# Crystals that contain magnesium and their Poisson's ratio and static permittivity

The table below lists the Poisson's ratio and static permittivity of 7 crystals that contain magnesium, calculated with PBEsol in VASP 6.6.1.

| crystal | structure | Poisson's ratio | static relative permittivity |
|---|---|---|---|
| Mg4ZnO5 | Immm | 0.2240 | 12 |
| MgBe3O4 | Pm | 0.2880 | 8 |
| Mg2ZnAl3Sb3Te3 | Cm | 0.3056 | 11 |
| K4Mg4SbP3 | I4mm | 0.2303 | 12 |
| Mg4ZrSnO8 | P2/m | 0.2594 | 14 |
| MgO | wurtzite | 0.3387 | 6 |
| CsRbMgSe2 | P-4m2 | 0.3260 | 9 |

Of all entries, Mg4ZrSnO8 has the highest static permittivity (14) and MgO the lowest (6). Where the static permittivity is higher, the Poisson's ratio is in most cases lower. This does not hold for Mg4ZrSnO8 and Mg4ZnO5. The static permittivity of Mg4ZrSnO8 is higher (14 against 12), while its Poisson's ratio is higher (0.2594 against 0.2240).